Outward shift of the neighbours, maximum shift of a host atom and defect formation energy of oxygen vacancies

We calculated outward shift of the neighbours, maximum shift of a host atom and defect formation energy for 13 oxygen vacancies with PBEsol. The unnamed code was used for all runs. The results are listed below.

| crystal | crystal structure | defect | mean outward shift of neighbours (Å) | max. shift of a host atom (Å) | defect formation energy (eV) |
|---|---|---|---|---|---|
| Ca3InO | Pm-3m | O vacancy, cell of 34 atoms | 0.123 | 0.124 | 6.324 |
| Ba2LaNbO6 | C2/m | O vacancy (4-fold site), cell of 39 atoms | 0.088 | 0.257 | 6.296 |
| SrW4O12 | Im-3m | O vacancy, cell of 33 atoms | 0.074 | 0.147 | 5.535 |
| Sr2TiO4 | Immm | O vacancy (site 3 of 3), −0.75% biaxial strain in the (100) plane, cell of 34 atoms | 0.063 | 0.142 | 5.766 |
| Ba4Ti2PtO10 | Cmce | O vacancy (next to 2 Ti), cell of 33 atoms | 0.036 | 0.341 | 5.924 |
| LaCe2O3 | P-3m1 | O vacancy (next to 6 Ce), cell of 23 atoms | 0.028 | 0.028 | 6.974 |
| Ba3FeBi2O9 | P-3m1 | O vacancy (next to 1 Fe), cell of 29 atoms | 0.003 | 0.499 | 1.188 |
| Zn2Cd3O5 | R-3m | O vacancy (site 2 of 3), cell of 29 atoms | −0.006 | 0.122 | 3.200 |
| SrTaNO2 | C2/m | O vacancy (site 4 of 4), cell of 39 atoms | −0.026 | 0.263 | 5.821 |
| In2O3 | R3m | O vacancy (site 2 of 3), cell of 34 atoms | −0.066 | 0.828 | 3.092 |
| Ga2O3 | R-3c | O vacancy, cell of 39 atoms | −0.086 | 0.294 | 4.785 |
| Ti3PbO8 | Cmmm | O vacancy (next to 1 O, 1 Pb and 2 Ti), cell of 23 atoms | −0.180 | 0.840 | 1.237 |
| FeCO3 | R-3c | O vacancy, cell of 29 atoms | −0.236 | 0.777 | 4.037 |

Of all crystals listed, the O vacancy in LaCe2O3 has the highest defect formation energy (6.974 eV) and the O vacancy in Ba3FeBi2O9 the lowest (1.188 eV). Crystals with a larger maximum shift of a host atom mostly have a lower defect formation energy. An exception: the O vacancy in Ba4Ti2PtO10 has a larger maximum shift of a host atom than the O vacancy in Zn2Cd3O5 (0.341 Å against 0.122 Å), yet its defect formation energy of 5.924 eV is higher than the 3.200 eV of the O vacancy in Zn2Cd3O5. Compare the O vacancy in Ca3InO (maximum shift of a host atom 0.124 Å, defect formation energy 6.324 eV) with the O vacancy in Zn2Cd3O5 (maximum shift of a host atom 0.122 Å, defect formation energy 3.200 eV). The maximum shifts of a host atom are close, the defect formation energies clearly differ.